Summary of formation energy and density of states near the Fermi level across crystals of space group P4mm

You'll find 7 crystals of space group P4mm listed below together with their formation energy and density of states near the Fermi level, each calculated with PBE using VASP.

| crystal | formation energy (eV/atom) | DOS within 0.2 eV of the Fermi level (states/eV per atom) |
|---|---|---|
| Ti2CuAg | −0.08 | 0.61 |
| Na2Re2AsP | −0.14 | 0.50 |
| TiTaRe2 | −0.21 | 0.51 |
| SrZrIn3Sn3 | −0.25 | 0.56 |
| BaTaAl4Au4 | −0.27 | 0.52 |
| ZrHfTi2N4 | −1.71 | 0.40 |
| SrCaTiRuO6 | −2.46 | 0.36 |

Ti2CuAg has the highest density of states near the Fermi level in the table, at 0.61 states/eV per atom, and SrCaTiRuO6 the lowest, at 0.36 states/eV per atom. The table suggests that the formation energy tends to be higher in crystals whose density of states near the Fermi level is higher, at least as a rule. Take SrZrIn3Sn3 and Na2Re2AsP, which do not fit: the density of states near the Fermi level of SrZrIn3Sn3 is higher (0.56 states/eV per atom, against 0.50 states/eV per atom for Na2Re2AsP), whilst its formation energy is lower (−0.25 eV/atom, against −0.14 eV/atom).